Calculated mean nearest-neighbour distance, effective hole mass and band gap for 10 sheets that contain oxygen. Method: rev-vdW-DF2. Code: VASP.

| crystal | form | mean nearest-neighbour distance (Å) | hole mass (mₑ) | band gap (eV) |
|---|---|---|---|---|
| BiIO | single layer | 2.698 | 0.5 | 1.51 |
| CrClO | 2 layers | 2.091 | 0.6 | 0.63 |
| CdPb3O4 | 2 layers | 2.305 | 0.7 | 1.32 |
| Hg2MoO4 | 2 layers | 1.917 | 0.9 | 1.99 |
| WMo3O12 | single layer | 1.804 | 1.2 | 1.12 |
| WMoO6 | single layer | 1.787 | 1.2 | 1.16 |
| GeO | 5 layers | 2.082 | 1.3 | 1.20 |
| B2O3 | 4 layers | 1.374 | 1.3 | 4.69 |
| V2Sn3O8 | 2 layers | 1.834 | 1.3 | 2.10 |
| PbC2O4 | 2 layers | 1.426 | 1.9 | 2.86 |

Most crystals here follow one pattern. The larger the effective hole mass, the smaller the mean nearest-neighbour distance. A few break it. GeO is an exception with respect to WMo3O12. Its effective hole mass is larger (1.3 mₑ against 1.2 mₑ), but its mean nearest-neighbour distance is larger (2.082 Å against 1.804 Å). A further exception is V2Sn3O8 versus WMoO6. V2Sn3O8 has effective hole mass 1.3 mₑ and mean nearest-neighbour distance 1.834 Å. WMoO6 has effective hole mass 1.2 mₑ and mean nearest-neighbour distance 1.787 Å. The larger effective hole mass goes with the larger mean nearest-neighbour distance here too. Effective hole mass runs from 0.5 mₑ for BiIO up to 1.9 mₑ for PbC2O4.